We ran SevenNet-0 calculations in SevenNet for 10 crystals that contain gallium. The table shows the resulting formation energy and mean nearest-neighbour distance. The column with mean atomic mass needs no calculation. The formula fixes it.

```
crystal	structure	formation energy (eV/atom)	mean atomic mass (u)	mean nearest-neighbour distance (Å)
MgZnAl3GaO8	R3m	-2.6237	26.31	1.946
Al2GaInN4	P-42m	-0.7776	36.82	1.965
YGaO3	R-3c	-2.6762	41.33	2.040
GdGaO3	R-3c	-2.6624	54.99	2.050
Ga4C3	R-3m	0.4313	44.99	2.053
Ga2In2AsN3	Fmm2	-0.0039	60.75	2.119
Sc4AlGaN6	P4/nmm	-1.4818	30.05	2.133
GaSi	zinc blende	0.1181	48.90	2.440
AlGa5Sb5As	Cm	-0.1737	88.28	2.628
Al2Ga3InSb6	C2	0.0508	92.38	2.866
```

- In most cases, the crystal with the higher mean atomic mass also has the larger mean nearest-neighbour distance.
- GdGaO3 is an exception. Its mean atomic mass is higher than that of Sc4AlGaN6 (54.99 u against 30.05 u), but its mean nearest-neighbour distance is smaller (2.050 Å against 2.133 Å).
- Al2Ga3InSb6 has the largest mean nearest-neighbour distance, at 2.866 Å. MgZnAl3GaO8 has the smallest mean nearest-neighbour distance, at 1.946 Å.